Calculations with PBE in GPAW 26.7.0 provide the band gaps of the 17 crystals that contain lithium gathered in the table below. Before these calculations were made, the structures had been relaxed with a different method, PBEsol. Of the quantities in the table, only the mean atomic mass is not a calculated result, being given by the formula of each crystal.

```
crystal     structure  mean atomic mass (u)  band gap (eV)
Li4C2S5O           P1                    19            1.7
Li4NF          I4_1/a                    10            2.3
Li8TiO6        P6_3cm                    13            4.2
Li2HfO3          Immm                    40            4.1
NaLiH4N2         Fdd2                     8            2.4
KLiNb2O6          R32                    33            2.0
LiNiSO           P3m1                    28            0.0
Li2AgCl3         Immm                    38            2.6
Li3Si2         P4/mbm                    15            0.0
LiIn2CuF8        C2/m                    38            0.0
LiMg        CsCl type                    16            0.0
Li7NbO6            R3                    17            3.8
Li2MgPb      P6_3/mmc                    61            0.0
LiScNbAlO6         Pm                    27            3.8
LiBeCuIr        F-43m                    68            0.0
LiCuF2       P6_3/mmc                    27            0.7
Li2ZnCdF6          R3                    31            4.0
```

The 3 crystals that contain copper have a mean band gap of 0.2 eV, whereas the others average 2.2 eV. If one sets the band gap against the mean atomic mass, no consistent pattern emerges for these crystals.